The table lists band gap, formation energy, effective electron mass and mean nearest-neighbour distance for 8 crystals of space group P3m1. I calculated all values with optB88-vdW in CP2K.

| crystal | band gap (eV) | formation energy (eV/atom) | electron mass (mₑ) | mean nearest-neighbour distance (Å) |
|---|---|---|---|---|
| GeBi2Sb2Te7 | 0.360 | -0.18 | 0.13 | 3.1021 |
| Sc2AlInN4 | 1.910 | -1.36 | 0.30 | 2.0363 |
| GaAlN2 | 2.661 | -1.13 | 0.23 | 1.9184 |
| ZnPbTe2 | 0.430 | -0.39 | 0.31 | 2.8140 |
| AlInB2N4 | 0.646 | -0.56 | 0.39 | 1.6971 |
| Si3Pb2C5 | 0.864 | 0.71 | 0.37 | 1.9773 |
| Sn2SeS3 | 0.597 | -0.40 | 0.35 | 2.6559 |
| Zn3CdTe4 | 0.666 | -0.44 | 0.06 | 2.7157 |

The band gap ranges from 0.360 eV for GeBi2Sb2Te7 to 2.661 eV for GaAlN2. A larger mean nearest-neighbour distance tends to go with a smaller band gap, though not in every case. Compare Sc2AlInN4 and AlInB2N4. The mean nearest-neighbour distance of Sc2AlInN4 is larger (2.0363 Å against 1.6971 Å), but its band gap, 1.910 eV, is larger than that of AlInB2N4, 0.646 eV.

These results say nothing about whether each crystal can actually be made, and some have never left paper.